For 7 crystals with the cubic perovskite structure, the density, density of states near the Fermi level and lattice parameter a were computed with VASP using TPSS. The values are collected in the table below. Unlike the other columns, the mean atomic mass requires no calculation, since it is fixed by the formula.

| crystal | mean atomic mass (u) | density (g/cm³) | DOS within 0.2 eV of the Fermi level (states/eV per atom) | a (Å) |
|---|---|---|---|---|
| RbHgBr3 | 105.15 | 4.86 | 0.1 | 5.642 |
| TiPbSe3 | 98.40 | 6.59 | 0.5 | 4.985 |
| TiPbS3 | 70.25 | 5.45 | 0.3 | 4.749 |
| NbPbO3 | 69.62 | 8.59 | 0.4 | 4.068 |
| CrPbO3 | 61.44 | 8.98 | 0.6 | 3.845 |
| SrRuO3 | 47.34 | 6.31 | 0.3 | 3.964 |
| YTiO3 | 36.95 | 5.27 | 0.4 | 3.875 |

The table shows a general tendency for the density to rise with the density of states near the Fermi level, even if individual crystals depart from it. The tendency is not without exceptions. Thus YTiO3 has a higher density of states near the Fermi level than SrRuO3 (0.4 states/eV per atom against 0.3 states/eV per atom), yet its density is lower: 5.27 g/cm³ compared with 6.31 g/cm³. The density of states near the Fermi level ranges from 0.1 states/eV per atom for RbHgBr3 to 0.6 states/eV per atom for CrPbO3.